Crystals that contain lead: calculated density, minimum direct gap and volume per atom

Using PBE calculations run in CP2K, the density, minimum direct gap and volume per atom were determined for 10 crystals that contain lead. The results are shown below. The mean atomic mass given in the table is not a calculated result but follows directly from the chemical formula.

| crystal | density (g/cm³) | minimum direct gap (eV) | volume per atom (Å³) | mean atomic mass (u) |
|---|---|---|---|---|
| Sr3Zr2PbO9 (P4/mmm) | 5.843 | 1.374 | 15.090 | 53.1 |
| SrTiSnPbO6 (R3m) | 6.922 | 2.813 | 13.371 | 55.7 |
| Ge2PbC3 (P3m1) | 7.343 | 0.979 | 14.642 | 64.7 |
| CsInPb2F6 (R3) | 5.592 | 3.639 | 23.048 | 77.6 |
| HfSnPb2O6 (I4/m) | 9.455 | 2.367 | 14.184 | 80.8 |
| CdPbS2 (R-3m) | 6.669 | 1.043 | 23.887 | 95.9 |
| MgPbSe2 (R-3m) | 6.291 | 0.912 | 25.698 | 97.4 |
| CdPb3Te2Se2 (R3m) | 7.689 | 0.685 | 30.970 | 143.4 |
| Pb6Te3Se2S (C2) | 7.732 | 0.450 | 32.500 | 151.3 |
| TlPbI3 (cubic perovskite) | 5.071 | 1.334 | 51.894 | 158.5 |

Sorting the crystals by mean atomic mass reveals a general tendency for the volume per atom to be larger where the mean atomic mass is higher. A counterexample is provided by HfSnPb2O6, whose mean atomic mass of 80.8 u is higher than the 53.1 u of Sr3Zr2PbO9, while its volume per atom of 14.184 Å³ is smaller than that of Sr3Zr2PbO9, which is 15.090 Å³. Among all entries, the largest volume per atom is found for TlPbI3 and the smallest volume per atom for SrTiSnPbO6, with values of 51.894 Å³ and 13.371 Å³ respectively. Averaged over the 3 crystals that contain oxygen, the volume per atom is 14.215 Å³, compared with 28.948 Å³ for the others.